### Comparing mean nearest-neighbour distance, density and band gap among crystals of space group I-4m2 that contain carbon

Using GPAW with PBE, the mean nearest-neighbour distance, density and band gap were calculated for 6 crystals of space group I-4m2 that contain carbon, and the results are gathered in the table.

```
crystal,mean nearest-neighbour distance (Å),density (g/cm³),band gap (eV)
TiMoC,2.0480,6.638,0.00
Si2PbC3,1.9785,6.451,1.12
Ge2C,2.1217,5.578,0.00
Si2SnC3,1.9617,4.753,1.15
Si2GeC3,1.9196,4.100,1.44
Si3GeC2,2.0067,3.713,0.00
```

For the series Si2GeC3 1.44 eV, Si2SnC3 1.15 eV, Si2PbC3 1.12 eV, where only one element changes down a group, the band gap goes down at every step. There is a general trend for the band gap to be smaller where the mean nearest-neighbour distance is larger.

With PBE, volumes are usually a little too large, and the densities a little too low as a result.